**Calculated density of states at the Fermi level and maximum atomic spin moment of crystals of three elements**

Listed here are 6 crystals of three elements together with their density of states at the Fermi level and maximum atomic spin moment, as calculated in FLEUR at the PW91 level. The crystal structures were relaxed beforehand with PBE. The mean atomic mass is not a calculated result but follows directly from the formula.

| crystal | mean atomic mass (u) | DOS at the Fermi level (states/eV per atom) | max. spin moment of an atom (μB) |
|---|---|---|---|
| IrMoO4 (Cmmm) | 58.7 | 0.378 | 0.8 |
| HfVN2 (P-3m1) | 64.4 | 0.471 | 0.9 |
| ScMn2Sb2 (P-3m1) | 79.7 | 0.671 | 3.0 |
| LuMn2Sb2 (P-3m1) | 105.7 | 1.506 | 3.7 |
| YMn2Sb2 (P-3m1) | 88.5 | 1.567 | 3.8 |
| GdMn2Sb2 (P-3m1) | 102.1 | 1.779 | 7.0 |

The highest density of states at the Fermi level here belongs to GdMn2Sb2 (1.779 states/eV per atom), and the lowest to IrMoO4 (0.378 states/eV per atom). Every crystal occupies the same position whether the table is ranked by density of states at the Fermi level or by maximum atomic spin moment.